## Point defects in crystals that contain aluminium, calculated maximum gap near the Fermi level, distance to the site's neighbours and change in volume per atom

The table lists maximum gap near the Fermi level, distance to the site's neighbours and change in volume per atom for 9 point defects in crystals that contain aluminium. All values were calculated with PBE+D3(BJ) in VASP 6.6.1.

```
crystal      crystal structure                                             defect  max. gap near the Fermi level (eV)  mean distance to neighbours (Å)  change in volume (%)
AlBPN                    P-6m2   25% Ti, +1.5% biaxial strain in the (0001) plane                                 0.5                            1.899                −5.182
AlAsSe2S2                  P-4                         Si-doped, cell of 24 atoms                                 1.2                            2.221                −2.860
Al2SeS                   P-6m2                         Fe-doped, cell of 32 atoms                                 0.3                            2.317                −0.754
Al4SeS3                   P3m1                          P-doped, cell of 32 atoms                                 0.6                            2.286                −0.375
AlGa4In3Se8               P3m1                                           8.33% Hg                                 0.3                            2.699                 0.201
AlBN2                       Cm                         Mg-doped, cell of 36 atoms                                 2.8                            2.012                 0.711
Al2Se2BrCl                Pmm2  6.25% Sb, −1.2% biaxial strain in the (001) plane                                 0.5                            2.685                 1.000
MgAl2Se2S2                R-3m    25% I, −2.4% biaxial strain in the (0001) plane                                 1.2                            2.822                 1.129
InAlN2                    P3m1                          S-doped, cell of 48 atoms                                 0.8                            2.404                 3.246
```

The distance to the site's neighbours ranges from 1.899 Å for AlBPN with 25% Ti to 2.822 Å for MgAl2Se2S2 with 25% I. The change in volume per atom and the distance to the site's neighbours tend to increase together in this table. Compare Mg-doped AlBN2 with Fe-doped Al2SeS. The change in volume per atom is 0.711 % for Mg-doped AlBN2 and −0.754 % for Fe-doped Al2SeS. The distance to the site's neighbours is 2.012 Å for Mg-doped AlBN2 and 2.317 Å for Fe-doped Al2SeS, so Mg-doped AlBN2 has the smaller distance to the site's neighbours despite its larger change in volume per atom. Mean distance to the site's neighbours: 2.505 Å for the 6 crystals that contain selenium, 2.105 Å for the rest.